### Crystals of space group P4/mmm: formation energy, mean nearest-neighbour distance and density

We calculated the formation energy, mean nearest-neighbour distance and density of 10 crystals of space group P4/mmm. The method was LDA. The program was SIESTA. The results are collected in the table below. The average atomic mass is given for reference. It follows from the formula of each crystal.

| crystal | formation energy (eV/atom) | mean nearest-neighbour distance (Å) | density (g/cm³) | mean atomic mass (u) |
|---|---|---|---|---|
| Mn2ZnAu | 0.1868 | 2.6047 | 11.272 | 93.1 |
| Mn2AlAu | 0.0413 | 2.6301 | 9.990 | 83.5 |
| AlSnS2F | -1.5915 | 2.2852 | 4.593 | 45.8 |
| Co2NiRuSi8 | -0.4947 | 2.3073 | 5.345 | 41.9 |
| Co2PtRuSi8 | -0.5019 | 2.3216 | 6.455 | 53.2 |
| Co2PdRuSi8 | -0.4638 | 2.3169 | 5.588 | 45.8 |
| SrAuO2 | -1.7899 | 2.2354 | 9.098 | 79.1 |
| NaAgO | -0.9275 | 2.1258 | 5.619 | 49.0 |
| Pb4Te2SeS | -0.4604 | 3.1108 | 8.237 | 149.4 |
| SrAlS2F | -2.3760 | 2.3181 | 3.826 | 39.5 |

Which crystal has the highest formation energy? The answer is Mn2ZnAu, with 0.1868 eV/atom. The lowest formation energy is found for SrAlS2F, with -2.3760 eV/atom. The formation energy and the mean nearest-neighbour distance tend to move together. Where the formation energy is higher, the mean nearest-neighbour distance is usually larger too. A few crystals may not follow this. Here is one exception. The formation energy of NaAgO is -0.9275 eV/atom, and that of SrAlS2F is -2.3760 eV/atom. So NaAgO has the higher formation energy. But the mean nearest-neighbour distance of NaAgO is smaller: 2.1258 Å, compared with 2.3181 Å for SrAlS2F. Follow the formation energy along Co2NiRuSi8 -0.4947 eV/atom, Co2PdRuSi8 -0.4638 eV/atom, Co2PtRuSi8 -0.5019 eV/atom. It does not move steadily in one direction as the element moves down its group. Let us compare averages. The 3 crystals that contain sulfur have a mean formation energy of -1.4760 eV/atom. The rest have a mean formation energy of -0.5642 eV/atom.